Table of mean nearest-neighbour distance, Grüneisen parameter, longitudinal speed of sound and heat capacity at 300 K for crystals of space group Imm2

The table lists the mean nearest-neighbour distance, Grüneisen parameter, longitudinal speed of sound and heat capacity at 300 K of 7 crystals of space group Imm2. I calculated all values with PET-OMAD-S in UPET.

```
crystal   mean nearest-neighbour distance (Å)  Grüneisen parameter at 300 K  longitudinal speed of sound (km/s)  isobaric heat capacity at 300 K (J/(K·mol of atoms))
Sc3AlN4                                2.0447                         1.466                                 8.6                                                    18
B3P2N                                  1.7140                         0.778                                11.6                                                    14
Ga3Sb2P                                2.4561                         0.748                                 4.3                                                    23
B3PN2                                  1.6438                         0.748                                12.9                                                    12
AlIn2Sb3                               2.7168                         0.693                                 3.8                                                    24
Al2InAs3                               2.4818                         0.522                                 4.8                                                    23
Al3Sb2P                                2.4727                         0.464                                 5.2                                                    22
```

Crystals with a larger Grüneisen parameter mostly have a smaller mean nearest-neighbour distance. Sc3AlN4 does not follow this: its Grüneisen parameter is larger than that of B3PN2 (1.466 against 0.748), yet its mean nearest-neighbour distance is larger (2.0447 Å against 1.6438 Å).